Lattice parameter c, mean nearest-neighbour distance and effective electron mass for a set of crystals of space group Cm

The table lists lattice parameter c, mean nearest-neighbour distance and effective electron mass for 6 crystals of space group Cm. All values were calculated with HISS in the unnamed plane-wave code.

| crystal | c (Å) | mean nearest-neighbour distance (Å) | electron mass (mₑ) |
|---|---|---|---|
| B4AsP3 | 5.5695 | 1.96 | 0.319 |
| ZnAlCuSe3 | 5.6428 | 2.39 | 0.170 |
| ZnInCuSe3 | 5.7503 | 2.46 | 0.127 |
| Zn3In3AsP2Te3 | 7.3880 | 2.48 | 0.103 |
| Zn3In3As2PTe3 | 7.4265 | 2.50 | 0.090 |
| Al2GaCd3Bi3Te3 | 7.9099 | 2.72 | 0.032 |

Ranking by the effective electron mass turns the ranking by the lattice parameter c exactly upside down. B4AsP3 and ZnAlCuSe3 have nearly the same lattice parameter c, 5.5695 Å and 5.6428 Å. Their effective electron mass differs clearly: 0.319 mₑ against 0.170 mₑ. The lattice parameter c ranges from 5.5695 Å for B4AsP3 to 7.9099 Å for Al2GaCd3Bi3Te3.